Collected below are 15 films with (11-20) faces and their surface energy and band gap, each value the result of a PBEsol calculation in GPAW.

```
crystal	crystal structure	film	surface energy (J/m²)	band gap (eV)
MoB2(11-20)	R-3m	4.5 Å	3.3	0.000
TaNbP2(11-20)	P-6m2	8.2 Å	2.7	0.000
TaB2(11-20)	P6/mmm	7.7 Å	2.7	0.000
MoSiC2(11-20)	P6_3mc	4.6 Å	2.0	0.000
Zr2Al(11-20)	P6_3/mmc	9.7 Å	1.8	0.000
BaAu2(11-20)	P6/mmm	4.8 Å	0.8	0.000
GeSnPb3C3(11-20)	P3m1	3.9 Å	0.7	0.700
ZnS(11-20)	wurtzite	7.6 Å	0.5	2.716
LaAgF4(11-20)	R-3m	6.2 Å	0.5	2.679
In2SbAs(11-20)	R3m	8.9 Å	0.5	0.734
LiNbS3(11-20)	R-3	6.1 Å	0.4	0.919
MgTe(11-20)	wurtzite	20.5 Å	0.3	2.523
ZnSe(11-20)	wurtzite	4.0 Å	0.3	2.762
Ge2SnSe2S(11-20)	P3m1	4.0 Å	0.2	1.062
Na3I2Br(11-20)	P-6m2	6.5 Å	0.2	3.532
```

Among the 3 crystals that contain sulfur, the mean surface energy is 0.4 J/m². For all the others it is 1.3 J/m². As a rule, the surface energy falls as the band gap rises in this table.

The tendency has exceptions, among them ZnS(11-20) and Ge2SnSe2S(11-20). Although the band gap of ZnS(11-20) is larger, at 2.716 eV against 1.062 eV, its surface energy is higher: 0.5 J/m² against 0.2 J/m². A further case is LaAgF4(11-20) set beside LiNbS3(11-20). Here the larger band gap belongs to LaAgF4(11-20), 2.679 eV against 0.919 eV, yet LaAgF4(11-20) comes out with a surface energy of 0.5 J/m², which is higher than the 0.4 J/m² of LiNbS3(11-20).